Band gaps of crystals that contain indium

We calculated band gaps for 12 crystals that contain indium with SCAN, running VASP. The values follow. Relaxation of the structures was done earlier, with r2SCAN+D3(BJ). Mean atomic masses come from the formulas, not from the calculations.

```
crystal            mean atomic mass (u)  band gap (eV)
InB7P8 (Pmm2)                      27.4           0.00
InB3PN3 (Pmm2)                     27.5           0.43
AlGa2InO6 (Cm)                     37.7           2.88
GaInO3 (Cmc2_1)                    46.5           2.14
InS (P6_3/mmc)                     73.4           1.17
InS (P-6m2)                        73.4           1.14
InS (rock salt)                    73.4           0.00
InS (C2/m)                         73.4           1.39
Ga2In2Se3S (P3m1)                  79.8           0.96
In2SeS (Pm)                        85.2           0.92
InSe (P-6m2)                       96.9           0.69
In2TeSe (P3m1)                    109.1           0.43
```

Mean band gap: 1.99 eV for the 3 crystals that contain gallium, 0.69 eV for the others. Knowing the band gap of a crystal here says little about its mean atomic mass.